# A survey of crystals that contain tin: computed volume per atom, transverse speed of sound and Poisson's ratio

For 17 crystals that contain tin, the volume per atom, transverse speed of sound and Poisson's ratio listed in the table are results of calculations carried out with UPET at the PET-OMat-S level.

```
crystal,structure,volume per atom (Å³),transverse speed of sound (km/s),Poisson's ratio
CaLaSn5Pb,Pmm2,28.1,1.630,0.319
TiCo2Sn,Heusler,14.1,3.281,0.258
SiSn2,P3m1,30.8,2.361,0.248
CdSnAs2,R-3m,23.5,1.735,0.353
In2NiSn,P4/mmm,21.3,0.951,0.441
Mg3SnPb2Se6,C2/m,25.1,2.151,0.280
Hf4PtSnC4,P3m1,17.7,1.704,0.392
In2CdSnAsP3,Cm,27.1,2.483,0.267
Hg2SnTe2Se,P-3m1,28.7,1.142,0.385
AgAuSn2,P-3m1,24.1,1.223,0.397
Mg4SnSe3S2,R-3m,21.1,2.967,0.257
Si7GeSn4,Cm,25.4,2.911,0.251
Li4NiHg2Sn,R3m,16.8,1.615,0.321
Ag2AuPdSn2,P4/nmm,20.1,1.181,0.415
CuAgSnBi,Pmm2,23.1,1.184,0.402
Ni3Cu3Sn2,Pm,13.5,2.195,0.353
CoAuSn2,R3,20.2,1.677,0.365
```

Of the crystals in the table, In2NiSn has the highest Poisson's ratio, at 0.441, while SiSn2 has the lowest, at 0.248. Taken together, the entries show the transverse speed of sound falling as the Poisson's ratio grows in most cases, so that a higher Poisson's ratio mostly goes with a lower transverse speed of sound.

One pair that goes against it is TiCo2Sn and SiSn2. Although TiCo2Sn has the higher Poisson's ratio, 0.258 compared with 0.248, its transverse speed of sound of 3.281 km/s is higher than the 2.361 km/s of SiSn2. Averaged over the 3 crystals that contain silver, the Poisson's ratio is 0.405, while the other crystals average 0.321.